**Calculated Fermi velocity and volume per atom for crystals with the fluorite structure**

For 8 crystals with the fluorite structure I computed the Fermi velocity and volume per atom with PBE+D3(BJ) in VASP 6.6.1, and the results are collected in the table below.

| crystal | mean Fermi velocity (×10⁵ m/s) | volume per atom (Å³) |
|---|---|---|
| WO2 | 2.0 | 9.94 |
| LuH2 | 7.2 | 10.23 |
| AuO2 | 3.2 | 11.44 |
| AgF2 | 1.0 | 13.17 |
| LaH2 | 5.1 | 14.60 |
| TaS2 | 3.0 | 17.76 |
| CuCl2 | 1.7 | 18.81 |
| HfSe2 | 5.4 | 22.73 |

The volume per atom spans from 9.94 Å³ for WO2 up to 22.73 Å³ for HfSe2. In this table the volume per atom and the Fermi velocity show no clear relation to each other.